## A table of maximum shift of a host atom and maximum atomic spin moment for silicon vacancies

We calculated the maximum shift of a host atom and maximum atomic spin moment of 16 silicon vacancies with PBE, using VASP, and collected the results in the table.

| crystal | crystal structure | defect | max. shift of a host atom (Å) | max. spin moment of an atom (μB) |
|---|---|---|---|---|
| LaMnSi | P4/nmm | Si vacancy, cell of 23 atoms | 0.09 | 2.4 |
| CoCu2SiS4 | I-42m | Si vacancy, cell of 31 atoms | 0.15 | 2.1 |
| FeSi | P2_13 | Si vacancy, cell of 31 atoms | 0.09 | 1.1 |
| In2Si2O7 | C2/m | Si vacancy, cell of 32 atoms | 0.46 | 0.9 |
| TiSiO4 | Cmmm | Si vacancy, −2% biaxial strain in the (001) plane, cell of 23 atoms | 0.48 | 0.8 |
| SiO2 | P3_121 | Si vacancy, cell of 26 atoms | 0.46 | 0.8 |
| HfSi2SnO8 | I-4m2 | Si vacancy (site 2 of 2), cell of 35 atoms | 0.49 | 0.7 |
| Si5GeN8 | Pm | Si vacancy (site 3 of 5), cell of 27 atoms | 0.18 | 0.6 |
| TaInSi2O8 | I-4m2 | Si vacancy (site 2 of 2), cell of 35 atoms | 0.19 | 0.6 |
| Si3GeSn2N8 | Pm | Si vacancy (site 2 of 3), cell of 27 atoms | 0.42 | 0.6 |
| HfSi3O8 | P2 | Si vacancy (site 3 of 3), cell of 23 atoms | 0.33 | 0.4 |
| Si3Ge3N8 | R-3m | Si vacancy (6-fold site), cell of 27 atoms | 0.14 | 0.4 |
| SiC7 | P-42m | Si vacancy, −1% biaxial strain in the (001) plane, cell of 31 atoms | 0.06 | 0.3 |
| SiC | I-4m2 | Si vacancy, +1% biaxial strain in the (001) plane, cell of 31 atoms | 0.19 | 0.2 |
| BaSi2 | Pnma | Si vacancy (site 3 of 3), cell of 23 atoms | 0.18 | 0.1 |
| SiGe | Pmc2_1 | Si vacancy (next to 2 Ge and 2 Si), cell of 23 atoms | 1.80 | 0.0 |

Compare the maximum shift of a host atom and maximum atomic spin moment columns: no clear pattern links them. The maximum atomic spin moment ranges from 0.0 μB for the Si vacancy in SiGe up to 2.4 μB for the Si vacancy in LaMnSi.